The table lists 10 films with (110) faces with their density of states near the Fermi level and work function. We calculated these values with WC, using SIESTA 5.4.2. The crystal structures were relaxed beforehand with PBEsol.

| crystal | crystal structure | film | DOS within 0.2 eV of the Fermi level (states/eV per atom) | work function (eV) |
|---|---|---|---|---|
| NiPt(110) | P4/mmm | 5.7 Å | 1.7 | 5.30 |
| TiMo(110) | CsCl type | 6.6 Å | 1.3 | 4.26 |
| CoNi(110) | P4/mmm | 8.6 Å | 1.3 | 4.61 |
| Fe2Ni3Pt(110) | P4/mmm | 3.6 Å | 1.1 | 4.62 |
| ScAg(110) | CsCl type | 12.0 Å | 0.9 | 3.13 |
| AlFeCo2(110) | Heusler | 8.0 Å | 0.7 | 4.65 |
| ZrTiSi4(110) | F222 | 8.5 Å | 0.6 | 3.72 |
| TiN(110) | rock salt | 10.4 Å | 0.4 | 2.86 |
| Hf2TiC2O(110) | I4/mmm | 4.5 Å | 0.4 | 2.61 |
| BaCaSi4(110) | C222_1 | 19.5 Å | 0.3 | 2.38 |

In most cases, the crystals with a larger work function also have a higher density of states near the Fermi level. An exception appears for AlFeCo2(110) and TiMo(110). Their work functions are 4.65 eV and 4.26 eV, so the work function of AlFeCo2(110) is larger. Their densities of states near the Fermi level are 0.7 states/eV per atom and 1.3 states/eV per atom, so the density of states near the Fermi level of AlFeCo2(110) is lower. For the 3 crystals that contain nickel, the work function averages 4.84 eV. For the others, it averages 3.37 eV.